Computed net spin moment per atom and density of states near the Fermi level for crystals of space group Amm2

The net spin moment per atom and density of states near the Fermi level below are computed values. We got them with PBEsol in GPAW 26.7.0, for 14 crystals of space group Amm2. One column doesn't come from the calculations: the mean atomic mass. You get that from the formula.

| crystal | net moment per atom (μB) | mean atomic mass (u) | DOS within 0.2 eV of the Fermi level (states/eV per atom) |
|---|---|---|---|
| Mn2Fe5Pt | 1.92 | 73.02 | 1.3 |
| Co5Ru | 1.12 | 65.96 | 1.2 |
| Co3PtRu2Si3 | 0.47 | 73.14 | 1.0 |
| GaFe4Os2Sn | 1.20 | 99.03 | 1.0 |
| Co3Ni2Rh | 1.22 | 66.18 | 0.9 |
| V3Mn3Sn2 | 0.35 | 69.38 | 0.9 |
| Fe3Pt2Re3 | 0.42 | 139.54 | 0.8 |
| Fe2Ni4PdPt | 1.16 | 81.00 | 0.8 |
| Co3Rh3W2 | 0.19 | 106.65 | 0.7 |
| CrW2CO2 | 0.48 | 77.28 | 0.6 |
| KZr2TiO6 | 0.10 | 36.54 | 0.5 |
| FePdB2 | 0.33 | 45.97 | 0.4 |
| Nb2CrWN4 | 0.17 | 59.71 | 0.4 |
| TiAlBi2O6 | 0.05 | 58.88 | 0.4 |

Which crystal has the largest net spin moment per atom? That's Mn2Fe5Pt, at 1.92 μB. The smallest belongs to TiAlBi2O6, at 0.05 μB. Now compare the net spin moment per atom with the density of states near the Fermi level. A larger net spin moment per atom mostly comes with a higher density of states near the Fermi level. Here's an exception. The net spin moment per atom of Co3Ni2Rh, 1.22 μB, is larger than the 1.12 μB of Co5Ru. Even so, the density of states near the Fermi level of Co3Ni2Rh is lower: 0.9 states/eV per atom, where Co5Ru has 1.2 states/eV per atom.